Computed minimum direct gap, ionisation energy and electron affinity for a set of films that contain carbon

For 11 films that contain carbon, the minimum direct gap, ionisation energy and electron affinity listed here were calculated with HSE06@PBE, using GPAW. The crystal structures had been relaxed with PBE before these calculations.

\begin{tabular}{lrrrrr}
\hline
crystal & crystal structure & film & minimum direct gap (eV) & ionisation energy (eV) & electron affinity (eV) \\
\hline
Ga2CS(11-20) & R3m & 8.8 Å & 1.48 & 5.5 & 4.0 \\
Al2TeC(11-20) & R3m & 5.5 Å & 0.93 & 4.8 & 3.9 \\
Al2CS(11-20) & R3m & 8.7 Å & 1.61 & 5.1 & 3.7 \\
CaMgC4(010) & Cm & 3.7 Å & 4.77 & 7.6 & 2.9 \\
SiC(110) & zinc blende & 12.3 Å, H-capped & 2.77 & 5.7 & 2.9 \\
SnC(110) & zinc blende & 9.0 Å, H-capped & 2.48 & 5.0 & 2.5 \\
Si2CN4(100) & Aea2 & 11.1 Å & 5.16 & 7.5 & 2.3 \\
SrHfCO(11-20) & R3m & 3.4 Å & 1.43 & 3.3 & 2.0 \\
KCaCO3F(11-20) & P-6m2 & 7.7 Å & 5.49 & 7.1 & 1.6 \\
CaBe2CS(11-20) & P3m1 & 3.4 Å & 1.76 & 3.3 & 1.5 \\
BaCO3(11-20) & R3m & 5.4 Å & 5.67 & 6.7 & 1.1 \\
\hline
\end{tabular}

Across the table, the minimum direct gap is largest for BaCO3(11-20) (5.67 eV) and smallest for Al2TeC(11-20) (0.93 eV). In general, a higher ionisation energy goes together with a larger minimum direct gap, though not in every case. Against this tendency, CaMgC4(010) has a higher ionisation energy than BaCO3(11-20) (7.6 eV against 6.7 eV) but a smaller minimum direct gap (4.77 eV against 5.67 eV). A further exception is found for Ga2CS(11-20) and SnC(110). Ga2CS(11-20) has the higher ionisation energy (5.5 eV against 5.0 eV), yet its minimum direct gap of 1.48 eV is smaller than the 2.48 eV of SnC(110). For the 3 crystals that contain sulfur, the minimum direct gap averages 1.62 eV, whereas the other crystals average 3.59 eV.